### Crystals of two elements: elastic constant C12, minimum optical phonon frequency and elastic constant C13

This section collects elastic constant C12, minimum optical phonon frequency and elastic constant C13 for 7 crystals of two elements. The values are results of PET-MAD-S 1.6 calculations carried out with UPET 0.3.1.

| crystal | structure | C12 (GPa) | min. optical phonon at Γ (cm⁻¹) | C13 (GPa) |
|---|---|---|---|---|
| GeO2 | P4_2/mnm | 164.32 | 170 | 169 |
| ZrN | NiAs type | 111.96 | 169 | 120 |
| Nb4Cu3 | P6/mmm | 131.03 | 109 | 108 |
| ScTa5 | P-62m | 464.67 | 33 | 103 |
| Ti6Ta | I4/mmm | 137.28 | 70 | 83 |
| Al3Cd | P-6m2 | 70.17 | 54 | 55 |
| LiGa2 | P6/mmm | 37.69 | 79 | 25 |

Among these crystals, GeO2 has the highest elastic constant C13 (169 GPa), while LiGa2 has the lowest (25 GPa). When the crystals are compared pairwise, the one with the higher elastic constant C13 mostly has the higher minimum optical phonon frequency too. Against this trend, ScTa5 has a higher elastic constant C13 than LiGa2 (103 GPa versus 25 GPa), and still the minimum optical phonon frequency of ScTa5 is lower: 33 cm⁻¹ against 79 cm⁻¹.